Calculations with HSE06 in VASP gave the minimum direct gaps of 9 crystals of three elements. The table shows the results. These calculations start from structures relaxed beforehand with r2SCAN. The mean atomic mass is set by the formula of each crystal. The calculations do not affect it.

```
crystal                minimum direct gap (eV)  mean atomic mass (u)
SrCa2Sb2 (P-3m1)                          2.35                  82.3
YAgTe2 (P3m1)                             2.44                 113.0
ScAuSi (half-Heusler)                     1.97                  90.0
Li7VAs4 (C2/c)                            1.85                  33.3
NaIO3 (R3m)                               3.34                  39.6
InAgS2 (I-42d)                            1.49                  71.7
TiP2S6 (Fdd2)                             2.44                  33.6
CdSiP2 (I-42d)                            2.03                  50.6
Li2Ta4O11 (R-3c)                          5.09                  53.7
```

Of all crystals here, Li2Ta4O11 has the largest minimum direct gap, with 5.09 eV. At the other end is InAgS2, with 1.49 eV. The mean atomic mass and the minimum direct gap appear unrelated in this table.